### Calculated electron affinity, band gap and ionisation energy of single layers that contain bromine

Below are the electron affinity, band gap and ionisation energy of 7 single layers that contain bromine. All values come from PBE calculations run in CP2K.

| crystal | electron affinity (eV) | band gap (eV) | ionisation energy (eV) |
|---|---|---|---|
| Ge2BrN | 4.284 | 0.8 | 5.1 |
| Cd2I2BrCl | 4.049 | 2.5 | 6.6 |
| CdPbBr4 | 3.887 | 2.9 | 6.8 |
| CaHBr | 2.834 | 4.5 | 7.3 |
| SrCdBr4 | 4.171 | 3.2 | 7.3 |
| CaCdBr4 | 4.093 | 3.3 | 7.4 |
| SrCa3Cd4Br16 | 4.122 | 3.3 | 7.4 |

Of all entries, CaHBr has the largest band gap (4.5 eV) and Ge2BrN the smallest (0.8 eV). Across the table, the ionisation energy tends to be higher in crystals whose band gap is larger. CaHBr departs from this pattern relative to CaCdBr4. Its band gap is larger, 4.5 eV against 3.3 eV, while its ionisation energy is lower, 7.3 eV against 7.4 eV. The mean band gap is 3.7 eV for the 3 crystals that contain calcium and 2.4 eV for the others.